**Table of minimum direct gap, volume per atom and density for crystals that contain lithium**

For 12 crystals that contain lithium, the minimum direct gap, volume per atom and density were calculated with PBE using SIESTA, and the results are collected below. The mean atomic mass was obtained from the formula of each crystal, not calculated.

\begin{tabular}{lrrrr}
\hline
crystal & minimum direct gap (eV) & volume per atom (Å³) & mean atomic mass (u) & density (g/cm³) \\
\hline
Li5NbO5 (C2/m) & 3.1 & 9.977 & 18.87 & 3.1 \\
Li2ScSbS4 (C2/m) & 1.5 & 19.545 & 38.60 & 3.3 \\
Li2AuCl3 (P-3m1) & 2.0 & 19.085 & 52.87 & 4.6 \\
Na6LiAgS4 (C2/m) & 2.5 & 23.708 & 31.75 & 2.2 \\
Li2O (Pn-3m) & 3.0 & 12.566 & 9.96 & 1.3 \\
Na2LiScF6 (Fm-3m) & 6.1 & 12.862 & 21.19 & 2.7 \\
Li2HfF6 (P-31m) & 7.5 & 11.545 & 34.04 & 4.9 \\
LiTaO3 (Cmcm) & 3.7 & 14.503 & 47.18 & 5.4 \\
LiNbO3 (R3m) & 3.6 & 12.709 & 29.57 & 3.9 \\
Na6LiCuS4 (C2/m) & 2.4 & 23.136 & 28.06 & 2.0 \\
LiLaMo2O8 (I-4) & 3.3 & 13.704 & 38.81 & 4.7 \\
LiTi2SbS6 (R3) & 0.8 & 20.447 & 41.68 & 3.4 \\
\hline
\end{tabular}

- The largest minimum direct gap in the table belongs to Li2HfF6 (7.5 eV), the smallest minimum direct gap to LiTi2SbS6 (0.8 eV).
- In most cases, the larger the volume per atom, the smaller the minimum direct gap.
- Compared with Li5NbO5, Na2LiScF6 has a larger volume per atom (12.862 Å³ versus 9.977 Å³) and yet a larger minimum direct gap (6.1 eV versus 3.1 eV).
- The same kind of exception is seen for LiTaO3 relative to Li2O. The volume per atom of LiTaO3 is larger at 14.503 Å³ versus 12.566 Å³, yet its minimum direct gap of 3.7 eV is larger than the 3.0 eV found for Li2O.
- The mean minimum direct gap is 1.8 eV among the 4 crystals that contain sulfur and 4.0 eV among the rest.

Volumes from PBE tend to be slightly above measured values, which makes the densities slightly too low.